### Crystals of four elements compared by mean nearest-neighbour distance, band gap and formation energy

The mean nearest-neighbour distance, band gap and formation energy of 10 crystals of four elements were calculated with AM05 in SIESTA and are gathered in the table that follows.

| crystal | mean nearest-neighbour distance (Å) | band gap (eV) | formation energy (eV/atom) |
|---|---|---|---|
| Zr2SiGeO8 (I-4) | 1.800 | 3.91 | -2.8314 |
| La2CdSiO6 (R-3) | 1.974 | 3.72 | -2.7738 |
| HfSi2GeO8 (Cmm2) | 1.826 | 2.26 | -2.4776 |
| SrLi2Ta2O7 (I4/mmm) | 2.035 | 2.07 | -2.8609 |
| BaSr2Ti3O9 (P4/mmm) | 2.115 | 1.77 | -3.3729 |
| GaInAg9Bi (P3m1) | 2.880 | 0.00 | 0.0151 |
| HfTiVN3 (P3m1) | 2.120 | 0.00 | -1.7605 |
| Pd3RuSi2Ge2 (Pm) | 2.455 | 0.00 | -0.5369 |
| Ni3PtSi2Ge2 (Pm) | 2.328 | 0.00 | -0.4720 |
| V2W3C2N3 (Pm) | 2.122 | 0.00 | -0.7807 |

With a mean nearest-neighbour distance of 2.115 Å for BaSr2Ti3O9 and 2.120 Å for HfTiVN3, the two are close in this respect, whereas the band gap is 1.77 eV for BaSr2Ti3O9 and 0.00 eV for HfTiVN3. Sorting the table by mean nearest-neighbour distance shows the band gap changing in the opposite direction in most cases, if not in all. Compare La2CdSiO6 with HfSi2GeO8. The former has the larger mean nearest-neighbour distance, 1.974 Å against 1.826 Å, but its band gap is larger, 3.72 eV against 2.26 eV. A mean band gap of 2.75 eV is found for the 5 crystals that contain oxygen, compared with 0.00 eV for all other entries.

Whether every one of these crystals can be synthesised is not something these calculations reveal, and some are known only as hypothetical structures.